For 15 crystals that contain zinc, the transverse speed of sound and Young's modulus were calculated with rigid-ion Morse. The calculations were run in LAMMPS 22 Jul 2025, and the results are collected in the table below.

| crystal | structure | transverse speed of sound (km/s) | Young's modulus (GPa) |
|---|---|---|---|
| Mg3ZnO4 | P3m1 | 3.06 | 91 |
| ZnCoO2 | P3m1 | 2.56 | 99 |
| Sc2ZnSiO6 | P2_1/c | 4.51 | 244 |
| MgZn4O5 | I-4m2 | 2.65 | 100 |
| Mg2Zn2SiGeO8 | Imm2 | 4.33 | 235 |
| MgZnO2 | P-4m2 | 2.82 | 94 |
| CaZnO2 | R3m | 3.56 | 167 |
| MgSc2ZnAl2O8 | Imm2 | 4.45 | 208 |
| CaZnO2 | P3m1 | 1.53 | 26 |
| Zn4SiGeO8 | I-4 | 2.88 | 113 |
| Mg2ZnSiO5 | Cmme | 4.33 | 187 |
| Ca3ZnO4 | R-3m | 3.59 | 141 |
| ZnGeO3 | R-3 | 3.73 | 230 |
| Mg2Zn3O5 | Cm | 2.76 | 96 |
| Ca2ZnO3 | P-3m1 | 3.50 | 144 |

Crystals with a higher transverse speed of sound tend to have a higher Young's modulus as well. Mg3ZnO4 and MgZn4O5 run against this tendency. Mg3ZnO4 has the higher transverse speed of sound (3.06 km/s against 2.65 km/s), yet its Young's modulus is lower (91 GPa against 100 GPa). The Young's modulus ranges from 26 GPa for CaZnO2 (P3m1) to 244 GPa for Sc2ZnSiO6.